Calculated band gap, ionisation energy and electron affinity of films that contain nitrogen

For 6 films that contain nitrogen, the band gap, ionisation energy and electron affinity were computed with PBEsol, using CP2K 2026.2. The results are given in the table. We took the structures as relaxed with PBE and did not relax them again.

| crystal | crystal structure | film | band gap (eV) | ionisation energy (eV) | electron affinity (eV) |
|---|---|---|---|---|---|
| Si2GeN4(010) | P2_1/m | 4.5 Å | 0.58 | 6.113 | 5.53 |
| AlN(0001) | – | 15 Å, Al at the surface | 3.44 | 5.413 | 1.97 |
| GaAlN2(100) | Pca2_1 | 8.2 Å | 2.02 | 5.764 | 3.74 |
| InAlN2(110) | I-42d | 5.0 Å | 0.61 | 5.063 | 4.45 |
| BN(110) | zinc blende | 10.3 Å | 2.37 | 6.648 | 4.27 |
| ZnGeN2(11-20) | R3m | 8.1 Å | 0.39 | 5.559 | 5.16 |

The band gap is largest for AlN(0001) (3.44 eV) and smallest for ZnGeN2(11-20) (0.39 eV). Crystals with a larger electron affinity mostly have a smaller band gap, though this is a tendency and not a strict rule. Si2GeN4(010) and ZnGeN2(11-20) go against this trend. Si2GeN4(010) has the larger electron affinity of the two (5.53 eV against 5.16 eV), yet its band gap (0.58 eV) is larger than that of ZnGeN2(11-20) (0.39 eV).